## Table of Fermi velocity and mean nearest-neighbour distance: crystals of space group P4/nmm

For this table we calculated the Fermi velocity and mean nearest-neighbour distance of 8 crystals of space group P4/nmm, using PBEsol as implemented in Quantum ESPRESSO 7.5. Keep in mind that the mean atomic mass comes from the chemical formula, not from the calculations.

```
crystal,mean Fermi velocity (×10⁵ m/s),mean nearest-neighbour distance (Å),mean atomic mass (u)
TiCo,2.64,2.3892,53
CoCu,3.13,2.4300,61
TiRh,2.99,2.5043,75
NiRu,3.51,2.5133,80
TiGe,4.42,2.5587,60
RhRu,5.52,2.6530,102
TiCd,3.60,2.8310,80
LiZr,2.54,3.0073,49
```

Among the crystals in the table, LiZr has the largest mean nearest-neighbour distance at 3.0073 Å, and TiCo has the smallest at 2.3892 Å. If you compare Fermi velocity with mean nearest-neighbour distance row by row, no consistent trend shows up.